Using GPAW with PBEsol+D3(BJ), we computed the minimum direct gap, ionisation energy and electron affinity of 9 films that contain aluminium. The results are listed in the table. The crystal structures used here had been relaxed beforehand with PBEsol.

| crystal | crystal structure | film | minimum direct gap (eV) | ionisation energy (eV) | electron affinity (eV) |
|---|---|---|---|---|---|
| AlAgS2(110) | I-42d | 8.0 Å | 2.147 | 6.045 | 4.002 |
| Al2PN(11-20) | R3m | 3.4 Å | 2.813 | 5.932 | 3.273 |
| AlN(110) | zinc blende | 9.3 Å | 2.920 | 5.738 | 3.102 |
| AlGaPN(11-20) | P3m1 | 3.5 Å | 2.504 | 5.678 | 3.174 |
| Al3InAs4(010) | Cm | 10.2 Å | 1.113 | 5.254 | 4.494 |
| AlInAs2(11-20) | R3m | 10.4 Å | 1.056 | 5.139 | 4.349 |
| AlGa2SbAs2(010) | Imm2 | 4.1 Å | 1.068 | 4.992 | 3.925 |
| AlIn2SbP2(100) | Imm2 | 8.4 Å | 1.120 | 4.881 | 3.920 |
| Al7Sb2As5(110) | – | 14 Å, Sb at the surface | 0.866 | 4.741 | 4.540 |

At the top end, the ionisation energy of AlAgS2(110) was 6.045 eV. At the bottom end was Al7Sb2As5(110), with an ionisation energy of 4.741 eV. When the crystals were compared, those with a higher ionisation energy mostly also had a larger minimum direct gap.

AlAgS2(110) and AlN(110) went against this. With 6.045 eV, AlAgS2(110) had a higher ionisation energy than AlN(110), which had 5.738 eV. Even so, the minimum direct gap of AlAgS2(110), 2.147 eV, was smaller than that of AlN(110), 2.920 eV. The mean ionisation energy was 4.871 eV for the 3 crystals that contain antimony and 5.631 eV for the remaining ones.